Calculated values of shear modulus, bulk modulus, lattice parameter c and elastic constant C11 across crystals of the CdI2 type

For 9 crystals of the CdI2 type, we report the shear modulus, bulk modulus, lattice parameter c and elastic constant C11 as obtained from calculations with vdW-DF-cx, run in SIESTA.

| crystal | shear modulus (GPa) | bulk modulus (GPa) | c (Å) | C11 (GPa) |
|---|---|---|---|---|
| HfTe2 | 25.09 | 36 | 6.67 | 89.4 |
| SnSe2 | 17.92 | 36 | 5.91 | 99.9 |
| GeSe2 | 20.05 | 44 | 5.85 | 113.1 |
| ZrSe2 | 29.16 | 40 | 6.07 | 118.6 |
| HfSe2 | 29.45 | 38 | 6.08 | 124.6 |
| ZrS2 | 29.86 | 41 | 5.73 | 142.9 |
| HfS2 | 28.79 | 39 | 5.83 | 147.2 |
| PtTe2 | 32.59 | 66 | 5.27 | 153.6 |
| NbS2 | 40.73 | 52 | 5.77 | 173.3 |

Across the table, crystals with a larger lattice parameter c tend to have a lower bulk modulus, although the trend is not strict. One departure from this trend is HfSe2: its lattice parameter c of 6.08 Å is larger than that of SnSe2 (5.91 Å), yet its bulk modulus, 38 GPa, is higher than the 36 GPa of SnSe2.

The 3 crystals that contain hafnium have a mean lattice parameter c of 6.19 Å, compared with 5.77 Å for the rest. The lattice parameter c is largest for HfTe2, with 6.67 Å, and smallest for PtTe2, with 5.27 Å. In the series HfS2 5.83 Å, HfSe2 6.08 Å, HfTe2 6.67 Å, where only one element changes as it moves down its group, the lattice parameter c rises at every step.